The table lists the formation energy, minimum optical phonon frequency, maximum zone-centre phonon frequency without LO shift and volume per atom of 18 crystals of four elements. All values were calculated with PBE in the unnamed code.

```
crystal     structure  formation energy (eV/atom)  min. optical phonon at Γ (cm⁻¹)  max. phonon at Γ, no LO shift (cm⁻¹)  volume per atom (Å³)
Ba4TlCdSn2       R-3m                      -0.522                             32.6                                  88.6                 38.65
Ba4ZnCdSn2       R-3m                      -0.510                             40.6                                  91.6                 37.65
Na2AgBi3S6       C2/m                      -0.583                             16.1                                 254.2                 23.84
YNbSe2O2        P-4m2                      -1.320                           -103.7                                 311.7                 19.25
LiZrNbAu         Pmm2                      -0.039                             30.4                                 462.7                 17.99
ZnCdPbO4         Pmma                      -1.070                             47.9                                 556.6                 14.13
VGeSnC           Pmm2                       0.529                            -40.2                                 593.5                 19.10
HfNbAlC         P-3m1                      -0.643                             66.7                                 610.6                 15.68
La2AlFeO6      P4/mmm                      -2.789                             72.0                                 628.2                 11.26
TiAu2MoO6      P4/mmm                      -1.254                           -230.7                                 708.6                 12.12
Ca2NbBiO6      P4/mmm                      -2.087                           -239.2                                 722.6                 15.17
Ti2SnPb3O9     P4/mmm                      -1.949                           -210.2                                 725.4                 13.01
Sn2Pb2N3F3       Pmmm                      -0.508                           -241.7                                 736.8                 15.29
CaZr2SnO6      P4/mmm                      -2.714                           -172.7                                 758.5                 14.33
Na2TaNbO6        P4/m                      -2.566                           -151.7                                 865.4                 12.24
TaNb2VO10        Amm2                      -2.556                           -143.0                                 959.1                 16.71
HfSi2SnO8       I-4m2                      -2.588                            142.3                                 963.8                 11.06
ZnSi2SnO7          C2                      -2.173                             21.6                                1093.4                 11.70
```

Of all entries, Ba4TlCdSn2 shows the largest volume per atom (38.65 Å³). The smallest volume per atom belongs to HfSi2SnO8 (11.06 Å³). Crystals with a larger volume per atom mostly have a lower maximum zone-centre phonon frequency without LO shift. The tendency has exceptions.

TaNb2VO10 has a larger volume per atom than La2AlFeO6, at 16.71 Å³ against 11.26 Å³. Yet its maximum zone-centre phonon frequency without LO shift is higher, at 959.1 cm⁻¹ against 628.2 cm⁻¹. CaZr2SnO6 and TiAu2MoO6 form a further exception. CaZr2SnO6 has the larger volume per atom, 14.33 Å³ against 12.12 Å³, yet its maximum zone-centre phonon frequency without LO shift is higher, 758.5 cm⁻¹ against 708.6 cm⁻¹. Split the table into the 3 crystals that contain cadmium and the rest. The mean volume per atom is 30.14 Å³ for the first group and 15.25 Å³ for the second.

Negative values in this table stand for imaginary phonon frequencies. An imaginary frequency means that the structure is not stable in this form. Some of these crystals exist only on paper. The calculations do not tell which of them can be made.